Table lists 11 films that contain germanium with surface energy, minimum direct gap and electron affinity, calculated with LDA in SIESTA.

| crystal | crystal structure | film | surface energy (J/m²) | minimum direct gap (eV) | electron affinity (eV) |
|---|---|---|---|---|---|
| GeSn2C(11-20) | P3m1 | 3.9 Å | 0.609 | 0.254 | 4.31 |
| CaSiGe(11-20) | R3m | 9.7 Å | 1.099 | 0.324 | 3.10 |
| VGe2Sb(11-20) | R3m | 3.6 Å | 0.923 | 0.400 | 4.58 |
| GeSnO4(100) | Cmmm | 9.8 Å | 1.516 | 0.419 | 7.48 |
| Ge2TeS(11-20) | R3m | 6.0 Å | 0.558 | 0.611 | 4.33 |
| BeGeAs2(11-20) | R3m | 7.6 Å | 1.016 | 0.630 | 4.91 |
| GeTe(11-20) | R3m | 12.7 Å | 0.436 | 0.686 | 4.24 |
| GeSnTeSe(11-20) | R3m | 8.3 Å | 0.460 | 0.763 | 4.19 |
| MgGeAs2(110) | I-42d | 4.2 Å | 0.668 | 1.138 | 4.40 |
| MgGeO3(001) | Pnma | 7.4 Å | 1.695 | 1.671 | 5.24 |
| GeO2(100) | rutile | 4.5 Å | 1.310 | 2.511 | 6.34 |

In most rows a larger electron affinity goes with a higher surface energy. Exception: Ge2TeS(11-20) has the larger electron affinity (4.33 eV vs 3.10 eV for CaSiGe(11-20)), but its surface energy is lower (0.558 J/m² vs 1.099 J/m²).